Computed formation energy and mean nearest-neighbour distance for a set of crystals of space group P4/nmm

This table shows the formation energy and mean nearest-neighbour distance of 6 crystals of space group P4/nmm. None of the values is measured: all were calculated in VASP with r2SCAN.

| crystal | formation energy (eV/atom) | mean nearest-neighbour distance (Å) |
|---|---|---|
| CaHF | −2.4488 | 2.355 |
| LaCuSeO | −2.2622 | 2.441 |
| Cd2TeSe | −0.4976 | 2.829 |
| TiCu | −0.1441 | 2.583 |
| Cu2Sb | 0.0223 | 2.594 |
| TaCu | 0.1568 | 2.634 |

Crystals with a higher formation energy tend to have a larger mean nearest-neighbour distance as well. Cu2Sb and Cd2TeSe are one example that goes against this tendency. Cu2Sb has the higher formation energy (0.0223 eV/atom against −0.4976 eV/atom), but its mean nearest-neighbour distance is smaller: 2.594 Å against 2.829 Å. The formation energy of TaCu, 0.1568 eV/atom, is the highest in the table, while that of CaHF, −2.4488 eV/atom, is the lowest.